# Calculated maximum shift of a host atom and defect formation energy of point defects in crystals that contain zinc

Listed below are the calculated maximum shift of a host atom and defect formation energy of 15 point defects in crystals that contain zinc. The calculations were done with PET-OMat-S+D3(BJ) in UPET.

```
crystal       crystal structure                                                                                          defect  max. shift of a host atom (Å)  defect formation energy (eV)
Mg2Zn3CdO6                   R3                                                               Mg interstitial, cell of 25 atoms                          2.164                         0.681
ZnCO3                      R-3c                                                                C interstitial, cell of 41 atoms                          0.794                         4.679
MgZnSe2                    P3m1                                            Se vacancy (next to 1 Mg and 3 Zn), cell of 35 atoms                          0.780                         3.813
ZnSe                zinc blende                                                                    Se vacancy, cell of 31 atoms                          0.745                         2.260
ZnHgS2                       Cm  S vacancy (next to 3 Hg and 1 Zn), +0.5% biaxial strain in the (10-10) plane, cell of 31 atoms                          0.638                         0.891
MgZnCl4                    P2/m                                            Cl vacancy (next to 1 Mg and 2 Zn), cell of 23 atoms                          0.457                         4.179
MgZnHg3Te5                 Imm2                                                      Hg vacancy (site 1 of 3), cell of 29 atoms                          0.411                         1.557
Zn6TeSeS4                  P3m1                                               Te-on-Zn antisite (site 4 of 6), cell of 36 atoms                          0.403                         3.393
Sc2Zn2GaInO8                 Cm                                                      Sc vacancy (site 1 of 2), cell of 27 atoms                          0.361                        12.014
Zn3CdTe2SeS                  Cm                                                             Se-on-Cd antisite, cell of 32 atoms                          0.321                         2.027
Zn2In2CdO6                  R3m                                                             In-on-Cd antisite, cell of 44 atoms                          0.253                        -0.901
ZnCd3S4                    P3m1                     Zn interstitial, −2.4% biaxial strain in the (0001) plane, cell of 33 atoms                          0.230                         2.296
ZnHg2SeS2                  P3m1                                                             Hg-on-Zn antisite, cell of 24 atoms                          0.224                         0.975
Zn5SeS4                     I-4                                             Zn vacancy (next to 3 S and 1 Se), cell of 29 atoms                          0.218                         3.865
Mg3ZnO4                    C2/m                                               Zn-on-Mg antisite (site 1 of 2), cell of 32 atoms                          0.033                         2.992
```

The defect formation energy ranges from -0.901 eV for the In-on-Cd antisite in Zn2In2CdO6 to 12.014 eV for the Sc vacancy in Sc2Zn2GaInO8. The maximum shift of a host atom does not follow the defect formation energy in any obvious way here.